## Maximum atomic spin moment, formation energy and volume per atom for a set of crystals that contain manganese

For 7 crystals that contain manganese, the maximum atomic spin moment, formation energy and volume per atom were calculated with PBE in VASP 6.6.1 and collected in the table below. Mean atomic masses were taken from the formulas, not from the calculations.

| crystal | structure | max. spin moment of an atom (μB) | formation energy (eV/atom) | mean atomic mass (u) | volume per atom (Å³) |
|---|---|---|---|---|---|
| Sc2MnIr5B2 | P4/mbm | 3.43 | -0.74 | 113 | 13.6 |
| Ta3Mn2Co5B5 | Pmmn | 1.71 | -0.46 | 67 | 10.2 |
| Mn6Ni16Si7 | Fm-3m | 3.47 | -0.42 | 51 | 11.7 |
| Mn3Pt2Si | I-42d | 3.69 | -0.29 | 97 | 15.2 |
| Mn2CoRhAs2 | Pm | 3.42 | -0.29 | 70 | 13.9 |
| MnFeNi9Pt | P4mm | 3.38 | -0.08 | 70 | 11.6 |
| K5Mn2Tl11 | Amm2 | 3.89 | 0.02 | 142 | 35.2 |

At the two ends of the range of volume per atom stood K5Mn2Tl11 with 35.2 Å³ and Ta3Mn2Co5B5 with 10.2 Å³. Where the volume per atom was larger, the maximum atomic spin moment was mostly larger too. Not every pair followed it. Mn2CoRhAs2 had a larger volume per atom than Mn6Ni16Si7 (13.9 Å³ against 11.7 Å³), but a maximum atomic spin moment of 3.42 μB, which was smaller than the 3.47 μB of Mn6Ni16Si7.